**Band gap and lattice parameter c for a set of crystals of space group R-3**

This table contains 6 crystals of space group R-3. Their band gap and lattice parameter c were computed with PBE+D3 in SIESTA.

```
crystal	band gap (eV)	c (Å)
LiBiO3	0.84	14.40
CdSnF6	3.49	15.16
AlGaO3	3.72	13.33
SbI3	2.00	20.32
BiI3	2.30	20.42
ZnSnO3	1.18	14.13
```

No clear relation between the lattice parameter c and the band gap is apparent in this table. With 3.72 eV, the band gap of AlGaO3 is the largest in the table. That of LiBiO3, 0.84 eV, is the smallest.